This table brings together 15 crystals of the CsCl type and their lattice parameters a. The numbers come from PBE+D3(BJ) calculations run in the unnamed plane-wave code. The mean atomic mass is included for reference and follows from the formula alone.

| crystal | a (Å) | mean atomic mass (u) |
|---|---|---|
| NaH | 2.886 | 12.00 |
| CaO | 2.900 | 28.04 |
| TiNi | 2.969 | 53.28 |
| AlNi | 2.856 | 42.84 |
| RuAl | 2.973 | 64.03 |
| FeTi | 2.919 | 51.86 |
| AuZn | 3.140 | 131.18 |
| CoAl | 2.820 | 42.96 |
| RhAl | 2.969 | 64.95 |
| IrAl | 2.986 | 109.60 |
| NiAl | 2.857 | 42.84 |
| LiCl | 3.216 | 21.20 |
| TlI | 4.192 | 165.64 |
| ScAg | 3.384 | 76.41 |
| PdIn | 3.259 | 110.62 |

On the whole, crystals with a higher mean atomic mass also have a larger lattice parameter a, though not every pair follows this. FeTi goes against this: its mean atomic mass is higher than that of LiCl (51.86 u against 21.20 u), yet its lattice parameter a is smaller (2.919 Å against 3.216 Å). AuZn and ScAg also go against the trend: AuZn has the higher mean atomic mass (131.18 u against 76.41 u), yet its lattice parameter a of 3.140 Å is smaller than the 3.384 Å of ScAg. The lattice parameter a ranges from 2.820 Å for CoAl up to 4.192 Å for TlI.